The table below lists the minimum direct gaps of 19 crystals that contain sulfur, calculated with LDA in FLEUR MaX-R8.1. The crystal structures used in these calculations had previously been relaxed with PBEsol. The mean atomic mass in the table is not a calculated result but follows directly from the chemical formula.

\begin{tabular}{lrrr}
\hline
crystal & structure & mean atomic mass (u) & minimum direct gap (eV) \\
\hline
CuBS2 & I-42d & 35 & 1.62 \\
NaNbSO2 & P4/mmm & 36 & 0.86 \\
Zn2BeS3 & P3m1 & 39 & 2.64 \\
LiNbS2 & P6\_3/mmc & 41 & 1.60 \\
Al2SeS & Pmn2\_1 & 41 & 1.75 \\
MgZn2S3 & P3m1 & 42 & 2.15 \\
BaNa2S2 & P-3m1 & 49 & 2.82 \\
Zn3CdS4 & P3m1 & 55 & 1.42 \\
K2BaS2 & P-3m1 & 56 & 2.68 \\
BeCdSeS & R3m & 58 & 1.74 \\
Zn2SeS & R3m & 60 & 1.31 \\
CdZnS2 & P3m1 & 60 & 1.20 \\
BeHgS2 & P3m1 & 68 & 0.66 \\
Zn2HgS3 & I-4m2 & 71 & 0.77 \\
Cd2SeS & P6\_3mc & 84 & 0.49 \\
BaSn2PbS4 & C2/m & 89 & 0.85 \\
ZnCd2Te2S & I-4m2 & 96 & 0.45 \\
Tl3AsS3 & R3m & 112 & 0.69 \\
PtS & P4\_2/mmc & 114 & 0.49 \\
\hline
\end{tabular}

The minimum direct gap ranges from 0.45 eV for ZnCd2Te2S to 2.82 eV for BaNa2S2. The minimum direct gap and the mean atomic mass tend to move in opposite directions: where the minimum direct gap is larger, the mean atomic mass is mostly lower.

The comparison of K2BaS2 with NaNbSO2 departs from the trend: the minimum direct gap is 2.68 eV for K2BaS2 and 0.86 eV for NaNbSO2, but the mean atomic mass is 56 u and 36 u, so K2BaS2 has the higher value. The mean minimum direct gap is 2.12 eV among the 3 crystals that contain barium and 1.24 eV among the others. NaNbSO2 and BaSn2PbS4 have nearly the same minimum direct gap, 0.86 eV and 0.85 eV, but clearly different values of mean atomic mass, 36 u and 89 u.